### Calculated maximum atomic spin moment and substitution energy of point defects in crystals that contain zinc

For 11 point defects in crystals that contain zinc, maximum atomic spin moment and substitution energy were computed. The method was PBEsol, and the program was the unnamed code. The table shows the results.

\begin{tabular}{lrrrr}
\hline
crystal & crystal structure & defect & max. spin moment of an atom (μB) & substitution energy (eV) \\
\hline
V2ZnO4 & I4\_1/amd & Mn-doped, cell of 28 atoms & 3.47 & 1.755 \\
ZnS & R3m & Co-doped, cell of 30 atoms & 2.16 & 1.670 \\
ZnTe & zinc blende & Ru-doped, cell of 32 atoms & 1.11 & 3.080 \\
ZnGa2O4 & spinel & Cu-doped, cell of 28 atoms & 0.59 & 2.732 \\
Mg3ZnO4 & R-3m & N-doped, cell of 32 atoms & 0.43 & 5.041 \\
ZnSe2O5 & Pbcn & N-doped, cell of 32 atoms & 0.33 & 4.036 \\
Zn4CdTe4Se & Imm2 & Sb-doped, cell of 50 atoms & 0.30 & 2.434 \\
ZnWO4 & P2/c & P-doped, cell of 24 atoms & 0.27 & 5.914 \\
Zn3CdSO3 & Pm & Ag-doped, +1.5\% biaxial strain in the (001) plane, cell of 32 atoms & 0.27 & 2.287 \\
KZn2BBr2O3 & R32 & As-doped, cell of 36 atoms & 0.22 & 5.812 \\
TiZnO3 & R3c & Bi-doped, cell of 40 atoms & 0.12 & 7.220 \\
\hline
\end{tabular}

Crystals with a higher substitution energy mostly have a smaller maximum atomic spin moment. N-doped Mg3ZnO4 and Ag-doped Zn3CdSO3 break the trend. The substitution energy is higher for N-doped Mg3ZnO4 (5.041 eV) than for Ag-doped Zn3CdSO3 (2.287 eV). The maximum atomic spin moment is larger for N-doped Mg3ZnO4 (0.43 μB) than for Ag-doped Zn3CdSO3 (0.27 μB). Mn-doped V2ZnO4 has the largest maximum atomic spin moment in the table, 3.47 μB. The smallest maximum atomic spin moment belongs to Bi-doped TiZnO3, with 0.12 μB. We consider neutral defects only. The reference for exchanged atoms is the pure elements.